# Oxygen interstitials compared by maximum gap near the Fermi level and defect formation energy

What follows is a table of 9 oxygen interstitials. For each, the maximum gap near the Fermi level and defect formation energy come from calculations with PBEsol, carried out in the unnamed code.

| crystal | crystal structure | defect | max. gap near the Fermi level (eV) | defect formation energy (eV) |
|---|---|---|---|---|
| TiSi3O8 | P2/m | O interstitial, cell of 49 atoms | 1.215 | 2.75 |
| Ba3SrMo4O16 | P1 | O interstitial, cell of 25 atoms | 2.996 | 1.00 |
| Zn2CdS3 | I-4m2 | O interstitial, cell of 31 atoms | 1.432 | 0.03 |
| CaFeP2O7 | P-1 | O interstitial, cell of 45 atoms | 0.485 | -0.34 |
| ScAlN2 | P3m1 | O interstitial, cell of 37 atoms | 2.927 | -0.65 |
| ScAlIn3N5 | R3m | O interstitial, cell of 31 atoms | 0.585 | -0.85 |
| AlP | wurtzite | O interstitial, cell of 49 atoms | 1.638 | -1.83 |
| Al5GaP6 | Cm | O interstitial, cell of 49 atoms | 1.514 | -1.86 |
| ZrSiC2 | R3m | O interstitial, cell of 65 atoms | 0.862 | -2.60 |

Among these crystals, no consistent link between the defect formation energy and the maximum gap near the Fermi level stands out. No crystal here exceeds the O interstitial in Ba3SrMo4O16 in maximum gap near the Fermi level, which reaches 2.996 eV, and none falls below the O interstitial in CaFeP2O7, at 0.485 eV. Each defect here is neutral, and its energy is defined with respect to the pure elements, with which atoms are exchanged.